Calculations with r2SCAN in VASP were carried out for 7 phosphorus-doped crystals, and the resulting density of states near the Fermi level and distance to the site's neighbours are tabulated below.

| crystal | crystal structure | defect | DOS within 0.4 eV of the Fermi level (states/eV per atom) | mean distance to neighbours (Å) |
|---|---|---|---|---|
| RhTe2 | Pa-3 | P-doped, cell of 24 atoms | 0.576 | 2.513 |
| YSe | rock salt | P-doped, cell of 32 atoms | 0.486 | 2.738 |
| Ti3SiC2 | P6_3/mmc | P-doped, cell of 48 atoms | 0.321 | 2.288 |
| HfTa3C4 | Pm-3m | P-doped, cell of 32 atoms | 0.300 | 2.424 |
| HfN | rock salt | P-doped, cell of 32 atoms | 0.285 | 2.409 |
| NbSi3C4 | P3m1 | P-doped, cell of 32 atoms | 0.258 | 1.820 |
| Si3C | P3m1 | P-doped, cell of 32 atoms | 0.149 | 2.313 |

The distance to the site's neighbours and the density of states near the Fermi level are seen to rise together in most cases, so that crystals with a larger distance to the site's neighbours tend to show a higher density of states near the Fermi level. Exceptions do occur. For P-doped HfN, a distance to the site's neighbours of 2.409 Å is found together with a density of states near the Fermi level of 0.285 states/eV per atom, and for P-doped Ti3SiC2, a distance to the site's neighbours of 2.288 Å together with a density of states near the Fermi level of 0.321 states/eV per atom. Thus P-doped HfN has the larger distance to the site's neighbours, but its density of states near the Fermi level is lower.